For 10 crystals that contain aluminium, the table lists volume per atom, effective electron mass and formation energy. These are calculated values, obtained with PBE in VASP. The mean atomic mass follows from the formula alone and needs no calculation of this kind. Bear in mind that PBE tends to overestimate volumes slightly, so the densities it gives are a touch low.

```
crystal       structure  volume per atom (Å³)  electron mass (mₑ)  mean atomic mass (u)  formation energy (eV/atom)
LuAl2GaO6            Cm                  11.5                 0.3                    39                      -2.838
Al2InN3            Imm2                  12.2                 0.2                    35                      -0.864
Al4Ga2SbAs4P       C222                  24.1                 0.1                    58                      -0.388
AlGaS3              R-3                  18.1                 0.1                    39                      -0.754
AlInCdO4           Imma                  12.6                 0.2                    45                      -1.915
GaAlN2           Pmn2_1                  11.2                 0.2                    31                      -0.933
Sc5Al3N8           P3m1                  13.0                 0.4                    26                      -1.491
Al2Ga4As3P2N         C2                  20.1                 0.1                    53                      -0.391
AlGaIn2N4          P3m1                  13.6                 0.1                    48                      -0.317
Sc2AlGaN4          Pmm2                  12.1                 0.8                    30                      -1.216
```

Of all the crystals here, Al4Ga2SbAs4P has the largest volume per atom (24.1 Å³) and GaAlN2 the smallest (11.2 Å³). There is a general tendency for the volume per atom to be smaller where the effective electron mass is larger. Take Sc5Al3N8 and GaAlN2, which do not fit: the effective electron mass of Sc5Al3N8 is larger (0.4 mₑ, against 0.2 mₑ for GaAlN2), whilst its volume per atom is larger (13.0 Å³, against 11.2 Å³).